Crystals of space group Pm: minimum direct gaps

The values below are calculated, not measured. They give the minimum direct gaps of 9 crystals of space group Pm, from r2SCAN runs in VASP. We did not relax the structures again. They had been relaxed with PBEsol before. The mean atomic mass comes from the formula alone, not from the calculations.

| crystal | minimum direct gap (eV) | mean atomic mass (u) |
|---|---|---|
| Zr3HfO8 | 4.87 | 48.3 |
| K2PNO6 | 3.66 | 21.9 |
| ScGa2BN4 | 2.93 | 31.4 |
| Hf3Si3N8 | 2.58 | 52.3 |
| Zr3HfS8 | 1.41 | 59.1 |
| Hg2Pb2TeSe3 | 0.98 | 147.5 |
| Zr3HfSe8 | 0.89 | 90.3 |
| AlGa2InSb2As2 | 0.32 | 84.3 |
| GaIn2N3 | 0.31 | 56.9 |

The table shows a trend. When the mean atomic mass is higher, the minimum direct gap is mostly smaller. Compare Hg2Pb2TeSe3 and GaIn2N3: mean atomic mass 147.5 u and 56.9 u, minimum direct gap 0.98 eV and 0.31 eV. Here the crystal with the higher mean atomic mass has the larger minimum direct gap, against the trend. In the series Zr3HfO8 4.87 eV, Zr3HfS8 1.41 eV, Zr3HfSe8 0.89 eV, one element moves down its group. The minimum direct gap falls at each step. Of all crystals here, Zr3HfO8 has the largest minimum direct gap. Its value is 4.87 eV. The smallest minimum direct gap belongs to GaIn2N3, with 0.31 eV.